This table gives calculated values of the surface energy and mean nearest-neighbour distance for 8 films with (100) faces. The calculations used PET-OMat-S and were carried out in UPET 0.3.1.

```
crystal        crystal structure    film  surface energy (J/m²)  mean nearest-neighbour distance (Å)
VAlO4(100)                 I-4m2   3.7 Å                  0.327                                 1.77
ZrO2(100)                 Pca2_1  10.5 Å                  1.110                                 2.02
AlNiPtAs(100)             Pmn2_1   7.4 Å                  1.118                                 2.38
NiPtGe2(100)              Pmn2_1   7.2 Å                  1.119                                 2.41
MnFeNiPd(100)               Ama2   4.3 Å                  1.550                                 2.44
LiAuO(100)                I4/mmm   9.2 Å                  1.660                                 1.99
FeCo8(100)                I4/mmm  14.8 Å                  2.550                                 2.43
Nb2W3Mo2(100)               C2/m   9.9 Å                  2.949                                 2.70
```

The table shows a tendency for the surface energy to increase along with the mean nearest-neighbour distance, such that crystals with a larger mean nearest-neighbour distance mostly have a higher surface energy. One deviation concerns AlNiPtAs(100) and LiAuO(100). The mean nearest-neighbour distance is larger for AlNiPtAs(100), at 2.38 Å against 1.99 Å, but the surface energy of AlNiPtAs(100), 1.118 J/m², is lower than that of LiAuO(100), 1.660 J/m². A comparison of averages gives a mean surface energy of 1.032 J/m² for the 3 crystals that contain oxygen, against 1.857 J/m² for all other entries. The crystals NiPtGe2(100) and FeCo8(100) are almost equal in mean nearest-neighbour distance (2.41 Å and 2.43 Å) but distinctly different in surface energy (1.119 J/m² and 2.550 J/m²). Among the crystals in the table, Nb2W3Mo2(100) has the highest surface energy, at 2.949 J/m², and VAlO4(100) has the lowest surface energy, at 0.327 J/m².